Here the calculated minimum direct gaps are shown for 10 crystals that contain lead. The values come from RPBE calculations carried out in VASP. Before these calculations, the structures had been relaxed with a different method, PBE. Unlike the other columns, the mean atomic mass needs no calculation, since it is fixed by the formula alone.

| crystal | structure | mean atomic mass (u) | minimum direct gap (eV) |
|---|---|---|---|
| PbAs2O6 | P-31m | 50 | 2.6 |
| CaZr2PbO6 | P4/mmm | 53 | 3.0 |
| BaZr2PbO6 | Pmm2 | 62 | 3.6 |
| ZrTiPb2O6 | Pmm2 | 65 | 2.4 |
| NbPb2SbO6 | Amm2 | 73 | 1.7 |
| Ge3PbTe2SeS | Pm | 99 | 0.5 |
| Pb5SeS4 | C2/m | 124 | 0.6 |
| PbSe | rock salt | 143 | 0.5 |
| Pb2TeSe | R-3m | 155 | 0.7 |
| PbTe | rock salt | 167 | 0.9 |

Among the crystals, 5 contain oxygen. Their mean minimum direct gap is 2.7 eV, compared with 0.6 eV for the remaining ones. The mean atomic mass mostly runs against the minimum direct gap, so that a larger minimum direct gap tends to come with a lower mean atomic mass. One exception is PbTe compared with Ge3PbTe2SeS: its minimum direct gap is larger, 0.9 eV against 0.5 eV, but its mean atomic mass of 167 u is higher than the 99 u of Ge3PbTe2SeS.